The table lists 13 crystals of three elements. For each one it gives the volume per atom, density and formation energy. All values were calculated with r2SCAN in the unnamed code.

| crystal | volume per atom (Å³) | density (g/cm³) | formation energy (eV/atom) |
|---|---|---|---|
| K2PdBr4 (P4/mmm) | 34.051 | 3.5 | −1.45 |
| Si2Ge2Sn (Cm) | 23.775 | 4.5 | 0.07 |
| TiAl4Mo (Amm2) | 15.281 | 4.6 | −0.34 |
| LaAlGa (P-6m2) | 24.704 | 5.3 | −0.70 |
| Si3GeSn2 (F222) | 19.989 | 5.5 | 0.44 |
| CsCu3S2 (C2/m) | 19.642 | 5.5 | −0.59 |
| WMoO6 (P4/nmm) | 14.051 | 5.6 | −2.17 |
| Co3Ir2Si10 (C2/m) | 13.554 | 6.9 | −0.44 |
| Hf2GeN4 (I-42d) | 12.739 | 9.0 | −1.20 |
| InNi2Cu (I4/mmm) | 12.905 | 9.5 | −0.06 |
| ZnPt3O4 (Pm-3n) | 11.822 | 12.5 | −0.56 |
| TaRuGe (P-6m2) | 15.256 | 12.9 | −0.36 |
| TaAlW (P-6m2) | 16.764 | 12.9 | 0.19 |

Crystals with a larger volume per atom tend to have a lower density. Not all crystals follow it. TaAlW has a larger volume per atom than Co3Ir2Si10, 16.764 Å³ versus 13.554 Å³. Its density, however, is higher: 12.9 g/cm³ versus 6.9 g/cm³.

Density is the mean atomic mass over the volume per atom. For TaAlW the mean mass is 130.6 u. For Co3Ir2Si10 it is 56.1 u. The heavier atoms make TaAlW denser, although its volume per atom is larger. Compare TiAl4Mo and TaRuGe. The volume per atom is nearly equal (15.281 Å³ and 15.256 Å³). The density, however, is 4.6 g/cm³ and 12.9 g/cm³. K2PdBr4 has the largest volume per atom in the table, with 34.051 Å³. ZnPt3O4 has the smallest volume per atom, with 11.822 Å³.